### Values of volume per atom, density and band gap for crystals that contain oxygen

For each of 10 crystals that contain oxygen, the table gives the volume per atom, density and band gap as calculated with vdW-DF-C09 in SIESTA.

| crystal | structure | volume per atom (Å³) | density (g/cm³) | band gap (eV) |
|---|---|---|---|---|
| ZnCu3O4 | Pm-3m | 9.3 | 7.1 | 0.000 |
| LiNbO3 | R-3c | 10.7 | 4.6 | 2.432 |
| FePbCO2 | P4/mmm | 11.6 | 8.8 | 0.000 |
| MoO3 | Pnma | 12.3 | 4.9 | 1.509 |
| SrZrSnPbO6 | P4/mmm | 14.0 | 7.1 | 1.555 |
| TaSO | Cmmm | 15.1 | 8.4 | 0.000 |
| Ba2BiSbO6 | R-3 | 15.9 | 7.3 | 1.604 |
| Ba2Fe2S2OF2 | I4/mmm | 17.4 | 5.4 | 0.000 |
| Ba2PbO4 | I4/mmm | 17.9 | 7.2 | 1.146 |
| Ca3SiO | Pm-3m | 20.3 | 2.7 | 0.000 |

No clear relation between density and band gap appears in this table. ZnCu3O4 (density 7.1 g/cm³) and Ba2PbO4 (density 7.2 g/cm³) are nearly equal in density but not in band gap, which is 0.000 eV for ZnCu3O4 and 1.146 eV for Ba2PbO4.